## Calculated density, formation energy and volume per atom of crystals of four elements

This table gives density, formation energy and volume per atom for 9 crystals of four elements. Calculations done in GPAW at the PBE level. Mean atomic mass is not a calculated result. It follows from the formula.

| crystal | mean atomic mass (u) | density (g/cm³) | formation energy (eV/atom) | volume per atom (Å³) |
|---|---|---|---|---|
| Ga2BSbAs2 (Cm) | 70 | 5.323 | -0.0108 | 21.93 |
| BeCd3Te2Se2 (P3m1) | 95 | 5.375 | -0.4698 | 29.32 |
| GePb3TeSe3 (Cm) | 132 | 7.158 | -0.4189 | 30.70 |
| NiCuRh4S8 (F-43m) | 56 | 5.543 | -0.4420 | 16.91 |
| NbAlNiCu (P4mm) | 61 | 7.349 | -0.2792 | 13.68 |
| SrMgTi2O6 (I4mm) | 30 | 3.745 | -2.9225 | 13.46 |
| Mg2Zn2SeS3 (Pm) | 44 | 3.275 | -1.0580 | 22.47 |
| Li3LaBiP (P3m1) | 67 | 5.210 | -0.8514 | 21.23 |
| FeCo2NiB4 (Pm) | 34 | 7.268 | -0.3547 | 7.87 |

Ga2BSbAs2 has the highest formation energy in the table, -0.0108 eV/atom. SrMgTi2O6 has the lowest, -2.9225 eV/atom. Sorting by formation energy roughly sorts by density too. A higher formation energy mostly goes with a higher density. Ga2BSbAs2 is an exception with respect to GePb3TeSe3. Its formation energy is higher (-0.0108 eV/atom against -0.4189 eV/atom), but its density is lower (5.323 g/cm³ against 7.158 g/cm³).